The table lists Fermi velocity, volume per atom and density of states near the Fermi level for 7 crystals of space group Pmm2 that contain tantalum, calculated with PBEsol in the unnamed plane-wave code. Mean atomic masses come from the chemical formulas, not from the calculations.

```
crystal,mean Fermi velocity (×10⁵ m/s),mean atomic mass (u),volume per atom (Å³),DOS within 0.2 eV of the Fermi level (states/eV per atom)
TaWC2,3.7,97.2,10.78,0.61
TaWN2,5.2,98.2,10.33,0.39
TaWAs2,4.4,128.7,16.43,0.41
Hf3Ta,3.1,179.1,20.50,1.10
TaWSiC,4.1,101.2,13.36,0.41
Ta2SiC,3.3,100.5,14.18,0.55
Ta2SiGe,6.9,115.7,16.07,0.36
```

Of all entries, Hf3Ta has the largest volume per atom, 20.50 Å³, and TaWN2 the smallest, 10.33 Å³. Crystals with a higher mean atomic mass tend to have a larger volume per atom as well. Compare TaWN2 with TaWC2: the mean atomic mass of TaWN2 is higher at 98.2 u (against 97.2 u), but its volume per atom of 10.33 Å³ is smaller than the 10.78 Å³ of TaWC2. The mean volume per atom is 12.72 Å³ for the 4 crystals that contain tungsten and 16.92 Å³ for all others.